On the outward shift of the neighbours, maximum gap near the Fermi level, defect formation energy and maximum shift of a host atom of oxygen vacancies

For 7 oxygen vacancies, the table gives the outward shift of the neighbours, maximum gap near the Fermi level, defect formation energy and maximum shift of a host atom. The values come from calculations with PBEsol+D3(BJ), carried out in SIESTA 5.4.2.

<table>
<tr><th>crystal</th><th>crystal structure</th><th>defect</th><th>mean outward shift of neighbours (Å)</th><th>max. gap near the Fermi level (eV)</th><th>defect formation energy (eV)</th><th>max. shift of a host atom (Å)</th></tr>
<tr><td>LiO</td><td>P6_3/mmc</td><td>O vacancy, cell of 31 atoms</td><td>-0.221</td><td>2.18</td><td>1.16</td><td>0.22</td></tr>
<tr><td>Zn5CdO6</td><td>R3</td><td>O vacancy (site 3 of 4), cell of 23 atoms</td><td>-0.212</td><td>1.30</td><td>4.29</td><td>0.36</td></tr>
<tr><td>MgZnO2</td><td>R-3m</td><td>O vacancy, cell of 27 atoms</td><td>-0.060</td><td>2.52</td><td>5.66</td><td>0.19</td></tr>
<tr><td>Si3SnO8</td><td>Cmmm</td><td>O vacancy (next to 3 Si), cell of 23 atoms</td><td>-0.021</td><td>2.17</td><td>6.68</td><td>0.10</td></tr>
<tr><td>MgO</td><td>Pm-3n</td><td>O vacancy, cell of 23 atoms</td><td>-0.010</td><td>2.05</td><td>0.89</td><td>0.05</td></tr>
<tr><td>La2Sn2O7</td><td>Fd-3m</td><td>O vacancy (next to 4 La), cell of 43 atoms</td><td>0.010</td><td>2.39</td><td>7.36</td><td>0.05</td></tr>
<tr><td>Li2O</td><td>antifluorite</td><td>O vacancy, cell of 47 atoms</td><td>0.057</td><td>2.65</td><td>1.13</td><td>0.06</td></tr>
</table>

The outward shift of the neighbours ranges from -0.221 Å for the O vacancy in LiO to 0.057 Å for the O vacancy in Li2O. As a rule, a larger maximum shift of a host atom goes with a smaller outward shift of the neighbours, though the rule need not hold for every pair. One exception is the O vacancy in Li2O. Its maximum shift of a host atom of 0.06 Å exceeds the 0.05 Å of the O vacancy in MgO, but its outward shift of the neighbours (0.057 Å) is larger than that of the O vacancy in MgO (-0.010 Å).

All defects considered here carry no charge. Their energies are given for exchange of atoms with the pure elements.